For 7 crystals that contain nitrogen, the maximum atomic spin moments were calculated with revPBE in Quantum ESPRESSO 7.5 and collected in the table below. Structural relaxation had been carried out earlier with a different method, PBEsol. Mean atomic masses were taken from the composition given by each formula and were not part of the calculated results.

```
crystal  structure  max. spin moment of an atom (μB)  mean atomic mass (u)
CrWN2        P-62m                               1.5                  66.0
TaCrN2        R-3m                               1.8                  65.2
NbCrN2        R-3m                               1.9                  43.2
Fe2NF         R-3m                               1.4                  36.2
Mn2NF         R-3m                               1.8                  35.7
CrN         I4/mmm                               2.0                  33.0
Ca3FeN3     P6_3/m                               1.6                  31.2
```

The largest maximum atomic spin moment was calculated for CrN, at 2.0 μB, and the smallest maximum atomic spin moment for Fe2NF, at 1.4 μB. Sorting the crystals by maximum atomic spin moment left their values of mean atomic mass without any clear pattern.